**Crystals that contain aluminium: band gap, effective hole mass, electronic permittivity and effective electron mass**

For 8 crystals that contain aluminium we ran LDA calculations in Quantum ESPRESSO. The table shows the resulting band gap, effective hole mass, electronic permittivity and effective electron mass. Before running these calculations, we relaxed all structures with PBEsol.

| crystal | structure | band gap (eV) | hole mass (mₑ) | electronic relative permittivity | electron mass (mₑ) |
|---|---|---|---|---|---|
| Al4AsP3 | I-42m | 1.3 | 0.3 | 8.714 | 0.304 |
| Ga3AlN4 | P-43m | 2.4 | 0.5 | 5.491 | 0.219 |
| Sc3AlN4 | P-43m | 2.4 | 1.9 | 6.354 | 0.501 |
| LiAlO2 | P4_12_12 | 4.6 | 2.5 | 2.780 | 0.481 |
| ScAl2InN4 | P3m1 | 1.7 | 0.7 | 5.918 | 0.294 |
| ScAl3N4 | P3m1 | 2.9 | 1.3 | 5.306 | 0.922 |
| Al4AsP3 | P-4m2 | 1.3 | 0.3 | 8.712 | 0.307 |
| Al2AsP | R3m | 1.3 | 0.3 | 9.015 | 0.317 |

Crystals with a larger band gap tend to have a larger effective hole mass as well, though not in every case. Compare Ga3AlN4 with ScAl2InN4: Ga3AlN4 has a larger band gap (2.4 eV versus 1.7 eV), and still its effective hole mass of 0.5 mₑ is smaller than the 0.7 mₑ of ScAl2InN4. Crystals that contain phosphorus (3 of them) have a mean effective hole mass of 0.3 mₑ, whereas the other crystals average 1.4 mₑ.